Results for crystals of space group P-3m1: mean nearest-neighbour distance and density

Listed below are the mean nearest-neighbour distance and density of 20 crystals of space group P-3m1, each computed at the PET-OMat-S level with UPET.

| crystal | mean nearest-neighbour distance (Å) | density (g/cm³) |
|---|---|---|
| Na2CoGeO4 | 2.03 | 3.90 |
| TiNbCrN3 | 2.11 | 6.64 |
| TiTaCrN3 | 2.11 | 9.20 |
| TiWN2 | 2.16 | 10.80 |
| TaMo3N4 | 2.18 | 10.58 |
| HfTi2C3 | 2.21 | 7.80 |
| Lu2O3 | 2.22 | 10.44 |
| CaCdO2 | 2.30 | 4.68 |
| VMnP2 | 2.33 | 5.45 |
| Ni7RuSi4 | 2.34 | 7.69 |
| Ni3RuSi2 | 2.37 | 8.04 |
| Co6Cu | 2.45 | 9.03 |
| Co6Ir | 2.47 | 11.17 |
| AlCu2Ag | 2.62 | 7.63 |
| RuOs | 2.67 | 17.19 |
| CdNiSn2 | 2.69 | 7.73 |
| Mg2CdSe3 | 2.78 | 5.03 |
| ZnPb2SeS2 | 2.84 | 7.16 |
| Ca2LiAg3 | 3.07 | 4.83 |
| Ba3SeS2 | 3.25 | 4.41 |

In this set of crystals, the density varied without any apparent dependence on the mean nearest-neighbour distance.